## Films with (110) faces and their surface energy, density of states near the Fermi level, mean nearest-neighbour distance and work function

The table below gives the surface energy, density of states near the Fermi level, mean nearest-neighbour distance and work function of 13 films with (110) faces. All values come from PBEsol calculations carried out in the unnamed code.

```
crystal       crystal structure    film  surface energy (J/m²)  DOS within 0.2 eV of the Fermi level (states/eV per atom)  mean nearest-neighbour distance (Å)  work function (eV)
Th(110)                     fcc  10.5 Å                   1.46                                                      1.806                               3.4090                 3.2
FeCo2Pt(110)               Pmmm   6.3 Å                   2.21                                                      1.126                               2.4552                 5.2
Al5Fe3(110)              P4/mmm   6.2 Å                   2.12                                                      0.857                               2.4486                 4.7
Al2RhRu(110)             P4/mmm   8.4 Å                   2.46                                                      0.638                               2.5444                 4.8
AlCo(110)             CsCl type  10.0 Å                   2.43                                                      0.591                               2.4145                 5.0
Pt(110)                     fcc  15.2 Å                   2.33                                                      1.834                               2.7083                 5.4
Nb2Au3(110)              I4/mmm   4.1 Å                   1.87                                                      1.253                               2.7443                 4.5
Mn2NiPd(110)             P4/mmm   4.1 Å                   1.86                                                      0.615                               2.4545                 4.5
ZrC(110)              rock salt   9.9 Å                   3.53                                                      0.335                               2.2295                 3.3
Ti2TaBi(110)             P4/mmm   9.8 Å                   1.40                                                      0.953                               2.7636                 4.2
Ag8Au(110)               I4/mmm  12.2 Å                   1.16                                                      0.309                               2.8452                 4.4
LiIn2Ru(110)            Heusler   6.8 Å                   1.12                                                      0.566                               2.7453                 4.3
Li(110)                     bcc   7.3 Å                   0.51                                                      0.523                               2.9007                 3.3
```

The table shows a general tendency for the mean nearest-neighbour distance to drop as the surface energy grows. Compare Th(110) with LiIn2Ru(110). The surface energy of Th(110) is higher (1.46 J/m² against 1.12 J/m²), while its mean nearest-neighbour distance is larger (3.4090 Å against 2.7453 Å). Among these crystals, ZrC(110) has the highest surface energy, 3.53 J/m², and Li(110) the lowest, 0.51 J/m².